Calculations with PBEsol in GPAW give the band gap, mean nearest-neighbour distance, ionisation energy and surface energy of the 17 films that contain strontium listed here.

```
crystal           crystal structure    film  band gap (eV)  mean nearest-neighbour distance (Å)  ionisation energy (eV)  surface energy (J/m²)
SrCd2As2(0001)                P-3m1  14.7 Å            0.2                               2.7558                   4.225                    0.5
SrTe(110)                 rock salt  14.0 Å            1.5                               3.2387                   4.183                    0.6
Sr2ZrTiO6(100)                 I4/m  11.2 Å            3.0                               2.0431                   6.178                    1.1
SrSe(110)                 rock salt   8.8 Å            2.0                               2.9901                   4.221                    0.8
Sr3P4(010)                     Fdd2  12.9 Å            0.9                               2.5748                   3.317                    0.6
SrS(001)                  rock salt  14.9 Å            2.4                               2.9625                   4.583                    0.4
BaSr2O3(10-10)                P-3m1  12.8 Å            0.6                               2.4363                   2.584                    1.3
SrZrBi2(11-20)                 R-3m   4.3 Å            0.7                               2.9944                   4.182                    0.6
Sr2Li2TeC(100)               Pmn2_1   8.2 Å            0.3                               2.4149                   2.509                    0.5
SrO(110)                  rock salt   7.2 Å            1.9                               2.3714                   3.237                    1.2
SrBrF(100)                   P4/nmm   4.2 Å            4.8                               2.6240                   7.062                    0.3
SrCdSbF(100)                 P4/nmm   4.4 Å            0.4                               2.5659                   3.650                    0.5
SrWO4(001)                   I4_1/a   5.9 Å            4.5                               1.8979                   7.054                    0.4
BaSrZnAs2(11-20)               P3m1   4.4 Å            0.3                               2.7187                   3.037                    0.6
SrAgSF(100)                  P4/nmm   8.1 Å            0.9                               2.4328                   3.936                    0.8
Sr2PdO3(001)                   Immm  19.1 Å            0.2                               2.1675                   2.808                    0.7
Sr2TiO4(001)                 I4/mmm  12.5 Å            2.0                               2.1218                   4.121                    0.7
```

Among these crystals, the ionisation energy is highest for SrBrF(100) and lowest for Sr2Li2TeC(100), at 7.062 eV and 2.509 eV respectively. Crystals with a higher ionisation energy tend to have a larger band gap as well. The trend does not hold everywhere. Compared with SrO(110), SrCd2As2(0001) has a higher ionisation energy (4.225 eV against 3.237 eV), but its band gap is smaller (0.2 eV against 1.9 eV).